We calculate the band gaps of 13 crystals of three elements. We use LDA and run the calculations in ABINIT. The table below shows the results. All structures are first relaxed with PBEsol. Only then do we compute the values. Mean atomic mass is a property of the formula. It is not an output of the calculations.

| crystal | structure | mean atomic mass (u) | band gap (eV) |
|---|---|---|---|
| ScAl3N4 | Pm-3m | 23 | 1.96 |
| LiCoO2 | P6_3mc | 24 | 0.80 |
| Zr3Si3N8 | R-3m | 34 | 0.94 |
| LiZnP | half-Heusler | 34 | 1.16 |
| Si5Ge2C | P-42m | 37 | 0.00 |
| K4ZnP2 | R-3m | 41 | 0.86 |
| MgSiAs2 | I-42d | 51 | 1.09 |
| Zr3HfC4 | Pm-3m | 63 | 0.00 |
| ZrHfC2 | P4/mmm | 73 | 0.00 |
| YScAg2 | P4/mmm | 87 | 0.00 |
| AgBiS2 | R-3m | 95 | 0.30 |
| ZnNiAu2 | P4/mmm | 130 | 0.00 |
| InAu4Bi | R3 | 185 | 0.00 |

Group the crystals. Those that contain carbon (3 of them) average 0.00 eV in band gap. The remaining ones average 0.71 eV. The table shows a trend. The band gap is usually smaller in crystals whose mean atomic mass is higher. An exception is AgBiS2 against Si5Ge2C. Its mean atomic mass is higher (95 u against 37 u), yet its band gap is larger (0.30 eV against 0.00 eV).